## Films with (110) faces that contain tin: mean nearest-neighbour distance and work function

Each row is one of 18 films with (110) faces that contain tin. The columns give mean nearest-neighbour distance and work function. Every value was calculated with PBEsol, using VASP.

```
crystal        crystal structure                     film  mean nearest-neighbour distance (Å)  work function (eV)
Na2HgSn(110)               F-43m                    5.1 Å                               2.9693                 2.7
TiNiSn(110)         half-Heusler                    6.2 Å                               2.4840                 4.4
FeRu2Sn(110)             Heusler                    8.7 Å                               2.5649                 4.7
GeSn2As3(110)                  –  12 Å, Ge at the surface                               2.6866                 4.8
Si2Sn(110)                I4/mmm                    4.7 Å                               2.6085                 4.3
SnSe(110)              rock salt                    6.3 Å                               2.8932                 4.2
GeSnSb2(110)               I-42d                   11.5 Å                               2.8227                 4.2
Mg2Sn(110)          antifluorite                   11.9 Å                               2.8867                 3.9
SnPb(110)                   Pmma                   11.8 Å                               3.0733                 3.9
Si2Sn3(110)                    –  10 Å, Si at the surface                               2.7749                 4.8
InAuSn2(110)                   –   7 Å, In at the surface                               2.9908                 4.2
Au2PdSn3(110)                  –  15 Å, Pd at the surface                               2.8272                 4.3
NiAu2Sn3(110)                  –  15 Å, Ni at the surface                               2.7523                 4.3
SnS(110)               rock salt                    6.1 Å                               2.7788                 4.0
ZnCo2Sn(110)              P4/mmm                    8.6 Å                               2.5001                 4.7
WSnTe4(110)                 Imma                    8.4 Å                               2.6885                 4.9
PdSn4(110)                     –   8 Å, Sn at the surface                               2.6948                 4.3
SnAs(110)              rock salt                   16.2 Å                               2.7673                 4.6
```

The work function and the mean nearest-neighbour distance tend to move in opposite directions. Crystals with a larger work function mostly have a smaller mean nearest-neighbour distance. Si2Sn3(110) and Si2Sn(110) form an exception. Si2Sn3(110) has a larger work function (4.8 eV against 4.3 eV). Its mean nearest-neighbour distance is larger all the same (2.7749 Å against 2.6085 Å).